# Table of formation energy and lattice parameter a for crystals of space group R3m that contain tellurium

The table holds formation energy and lattice parameter a for 8 crystals of space group R3m that contain tellurium. The values come from PBE+D3 calculations run in CP2K.

| crystal | formation energy (eV/atom) | a (Å) |
|---|---|---|
| Zn5Hg2TeS6 | −0.616 | 3.97 |
| Al2TeSe | −0.531 | 3.94 |
| Ga2TeSe | −0.483 | 3.98 |
| In2TeSe | −0.445 | 4.24 |
| CdHgTeSe | −0.389 | 4.51 |
| BiSbTe2Se | −0.280 | 4.31 |
| BiSbTe3 | −0.195 | 4.39 |
| BiSb3Te6 | −0.157 | 4.37 |

Of all entries, BiSb3Te6 has the highest formation energy, at −0.157 eV/atom, and Zn5Hg2TeS6 the lowest, at −0.616 eV/atom. Lattice parameter a and formation energy tend to rise together in this table. CdHgTeSe goes against this: its lattice parameter a is larger than that of BiSb3Te6 (4.51 Å against 4.37 Å), yet its formation energy is lower (−0.389 eV/atom against −0.157 eV/atom). Replacing one element by the next one down its group raises the formation energy each time: Al2TeSe −0.531 eV/atom, Ga2TeSe −0.483 eV/atom, In2TeSe −0.445 eV/atom.